## Computed Debye temperature, bulk modulus and maximum zone-centre phonon frequency without LO shift for crystals of space group Imm2

For 9 crystals of space group Imm2 I have computed the Debye temperature, bulk modulus and maximum zone-centre phonon frequency without LO shift with Stillinger-Weber, using LAMMPS 22 Jul 2025. The results are collected in the table below.

| crystal | elastic Debye temperature (K) | bulk modulus (GPa) | max. phonon at Γ, no LO shift (cm⁻¹) |
|---|---|---|---|
| Zn7Se6S | 283 | 69 | 435.0 |
| Zn4CdTe4Se | 219 | 54 | 300.5 |
| CdHg4Se5 | 180 | 52 | 239.3 |
| Cd5TeSe4 | 238 | 51 | 254.6 |
| Cd5Te2Se2S | 230 | 49 | 361.1 |
| Zn2CdHg2Te5 | 171 | 47 | 267.3 |
| Cd3Te2Se | 207 | 46 | 236.8 |
| ZnCdHgTe3 | 173 | 46 | 257.8 |
| Hg5Te4Se | 142 | 44 | 202.5 |

By and large, maximum zone-centre phonon frequency without LO shift and bulk modulus move in the same direction in this table. A counterexample: Zn2CdHg2Te5 (maximum zone-centre phonon frequency without LO shift 267.3 cm⁻¹, bulk modulus 47 GPa) and CdHg4Se5 (maximum zone-centre phonon frequency without LO shift 239.3 cm⁻¹, bulk modulus 52 GPa). The maximum zone-centre phonon frequency without LO shift of Zn2CdHg2Te5 is higher, yet its bulk modulus is lower. If I take only the 4 crystals that contain mercury, the mean maximum zone-centre phonon frequency without LO shift comes to 241.7 cm⁻¹. The remaining crystals give a mean of 317.6 cm⁻¹.